The table lists minimum direct gaps for 9 crystals of four elements, calculated with PBE in Quantum ESPRESSO. The mean atomic mass follows directly from the formula of each crystal and is not a result of the calculations.

| crystal | mean atomic mass (u) | minimum direct gap (eV) |
|---|---|---|
| Ca2Li2Mg2O5 (P-3m1) | 20.24 | 4.38 |
| Zn2SiGeN4 (P2_1) | 35.94 | 2.55 |
| Sc2GaBN4 (Pm) | 28.31 | 1.83 |
| HfTiSi2O8 (Pm) | 34.21 | 1.80 |
| Ba2NbInO6 (P4/mmm) | 57.84 | 1.49 |
| LaScTa2S8 (Cm) | 66.85 | 0.99 |
| Y2Sc4GaN7 (R3m) | 37.53 | 0.96 |
| GaInCdO4 (R3m) | 51.56 | 0.61 |
| GaCuW2O8 (P2) | 52.41 | 0.54 |

Across the table, the minimum direct gap ranges from 0.54 eV for GaCuW2O8 to 4.38 eV for Ca2Li2Mg2O5. Where the minimum direct gap is larger, the mean atomic mass is mostly lower. The tendency does not hold in every case. Compare Ba2NbInO6 and Y2Sc4GaN7: the former has the larger minimum direct gap (1.49 eV against 0.96 eV), but its mean atomic mass is higher (57.84 u against 37.53 u). Minimum direct gap: 0.99 eV (LaScTa2S8) against 0.61 eV (GaInCdO4). Mean atomic mass: 66.85 u (LaScTa2S8) against 51.56 u (GaInCdO4). Here too the minimum direct gap of LaScTa2S8 is larger and its mean atomic mass is higher, contrary to the tendency. Among the 4 crystals that contain gallium, the minimum direct gap averages 0.98 eV. The other crystals average 2.24 eV.